Calculated values only: mean nearest-neighbour distance and density of 9 crystals of space group R3c, obtained with UPET at the PET-OMat-S+D3(BJ) level. The column for mean atomic mass is taken from the formula of each crystal.

\begin{tabular}{lrrr}
\hline
crystal & mean atomic mass (u) & mean nearest-neighbour distance (Å) & density (g/cm³) \\
\hline
Na3SbS3 & 41.0 & 2.618 & 3.1 \\
Ag3AsSe3 & 90.8 & 2.500 & 6.8 \\
ZnSnS3 & 56.1 & 2.443 & 4.6 \\
GaInS3 & 56.1 & 2.419 & 4.6 \\
GaInO3 & 46.5 & 1.991 & 6.8 \\
LiTaO3 & 47.2 & 1.944 & 7.4 \\
TiVO3 & 29.4 & 1.927 & 4.6 \\
LiNbO3 & 29.6 & 1.926 & 4.6 \\
AlGaO3 & 28.9 & 1.889 & 5.2 \\
\hline
\end{tabular}

Of all entries, Na3SbS3 has the largest mean nearest-neighbour distance (2.618 Å) and AlGaO3 the smallest (1.889 Å). Broadly, where the mean nearest-neighbour distance is larger, the mean atomic mass is higher too. Na3SbS3 and GaInS3 go against this: Na3SbS3 has the larger mean nearest-neighbour distance (2.618 Å against 2.419 Å), yet its mean atomic mass is lower, 41.0 u against 56.1 u.